**Elastic constant C11, transverse speed of sound and elastic constant C13 for crystals of four elements**

We calculated the elastic constant C11, transverse speed of sound and elastic constant C13 of 11 crystals of four elements. The method was PBEsol, and the program was VASP. The results are in the table.

```
crystal	structure	C11 (GPa)	transverse speed of sound (km/s)	C13 (GPa)
ZnCdGe2O6	R3	322.46	2.81	82
YV2InO8	I-4	251.09	3.05	111
AlGaIn3As5	R3m	105.27	2.42	34
Mg4ZnHgAs4	P3m1	104.12	2.22	34
ZnCd2HgS4	P-4m2	96.79	1.90	58
AlIn2Sb2As	P3m1	84.64	2.14	28
MgZnCdSe3	P3m1	80.58	1.93	37
Na2Ag2TeSe	P4mm	67.31	1.65	27
Mg2ZnCd2Te5	R3m	62.53	1.68	27
MgCd5Te4Se2	P3m1	62.26	1.57	30
CsZn4Sb2As	P4/mmm	52.52	1.51	21
```

Of all the crystals, YV2InO8 reached the highest transverse speed of sound: 3.05 km/s. CsZn4Sb2As had the lowest transverse speed of sound: 1.51 km/s. A higher elastic constant C11 generally went with a higher transverse speed of sound. This was a tendency, not a strict rule. ZnCdGe2O6 went against this. Its elastic constant C11 was higher than that of YV2InO8 (322.46 GPa against 251.09 GPa). Yet its transverse speed of sound was lower: 2.81 km/s against 3.05 km/s. Among the crystals that contain indium, 3 in all, the transverse speed of sound averaged 2.54 km/s. The remaining crystals averaged 1.91 km/s.